**Maximum shift of a host atom, defect formation energy and outward shift of the neighbours for a set of arsenic vacancies**

This table gives the maximum shift of a host atom, defect formation energy and outward shift of the neighbours for 12 arsenic vacancies. The values come from calculations with r2SCAN, done in VASP.

| crystal | crystal structure | defect | max. shift of a host atom (Å) | defect formation energy (eV) | mean outward shift of neighbours (Å) |
|---|---|---|---|---|---|
| KHgAs | P6_3/mmc | As vacancy, cell of 23 atoms | 0.068 | 1.5 | -0.07 |
| CaBe2As2 | P-3m1 | As vacancy, cell of 44 atoms | 0.250 | 4.2 | 0.04 |
| MoAs | P6_3/mmc | As vacancy, cell of 31 atoms | 0.109 | 2.5 | 0.04 |
| Al6SbAs5 | P3m1 | As vacancy (site 2 of 5), cell of 47 atoms | 0.432 | 4.3 | -0.18 |
| Ga3AlAs4 | P3m1 | As vacancy (site 1 of 4), cell of 31 atoms | 0.514 | 4.2 | -0.15 |
| Al7As6P | R3m | As vacancy (site 6 of 6), cell of 41 atoms | 0.418 | 4.6 | -0.26 |
| Ga5Sb2As3 | Cm | As vacancy (site 1 of 3), cell of 29 atoms | 0.797 | 3.5 | -0.20 |
| GaAlAs2 | R3m | As vacancy (next to 4 Ga), cell of 31 atoms | 0.382 | 3.6 | -0.12 |
| SbAs | R3m | As vacancy, cell of 31 atoms | 0.116 | 1.5 | -0.12 |
| Pd2As | P-62m | As vacancy (site 2 of 2), cell of 26 atoms | 0.223 | 0.6 | -0.07 |
| ScAsO4 | I4_1/amd | As vacancy, cell of 35 atoms | 1.671 | 8.8 | -0.46 |
| AlGaIn2As4 | R3m | As vacancy (next to 3 Al and 1 Ga), cell of 31 atoms | 0.676 | 4.1 | -0.09 |

The defect formation energy of the As vacancy in ScAsO4 is 8.8 eV, the highest in the table. The defect formation energy of the As vacancy in Pd2As is 0.6 eV, the lowest. Most crystals with a larger maximum shift of a host atom also have a higher defect formation energy. The rule is not strict. Compare the As vacancy in Ga5Sb2As3 with the As vacancy in Al7As6P. The maximum shift of a host atom is larger for the As vacancy in Ga5Sb2As3 (0.797 Å) than for the As vacancy in Al7As6P (0.418 Å). Still, the defect formation energy of the As vacancy in Ga5Sb2As3 is lower, at 3.5 eV against 4.6 eV.